Below are 13 films with (10-10) faces with their mean nearest-neighbour distance and surface energy. All values were calculated in UPET 0.3.1 at the PET-OMat-S+D3(BJ) level.

| crystal | crystal structure | film | mean nearest-neighbour distance (Å) | surface energy (J/m²) |
|---|---|---|---|---|
| CdTe(10-10) | wurtzite | 15.9 Å | 2.798 | 0.329 |
| AlGa2In3N6(10-10) | P31m | 5.1 Å | 1.937 | 1.631 |
| InN(10-10) | wurtzite | 6.2 Å | 2.087 | 1.416 |
| CdSe(10-10) | wurtzite | 7.5 Å | 2.599 | 0.398 |
| ZnTe(10-10) | P6_3mc | 3.7 Å | 2.589 | 0.399 |
| Cd6Te5Se(10-10) | P31m | 20.8 Å | 2.748 | 0.332 |
| Sc2InN3(10-10) | P-3m1 | 11.1 Å | 2.131 | 3.201 |
| Mg2Zn3SnSe3S3(10-10) | P31m | 18.1 Å | 2.422 | 0.403 |
| BaNaBi(10-10) | P-62m | 7.4 Å | 3.307 | 0.615 |
| Sc2Al3InN6(10-10) | P31m | 9.8 Å | 1.916 | 1.706 |
| MgCd2Se3(10-10) | P6_3mc | 7.5 Å | 2.567 | 0.449 |
| ScAlN2(10-10) | R-3m | 4.3 Å | 1.939 | 3.148 |
| Ga3As2P(10-10) | P6_3mc | 10.2 Å | 2.392 | 0.758 |

Range of mean nearest-neighbour distance: from 1.916 Å for Sc2Al3InN6(10-10) up to 3.307 Å for BaNaBi(10-10). The mean nearest-neighbour distance broadly runs against the surface energy: a higher surface energy usually comes with a smaller mean nearest-neighbour distance. The trend fails for Sc2InN3(10-10) and AlGa2In3N6(10-10). Although the surface energy of Sc2InN3(10-10) is higher (3.201 J/m², against 1.631 J/m²), its mean nearest-neighbour distance is larger, at 2.131 Å against 1.937 Å.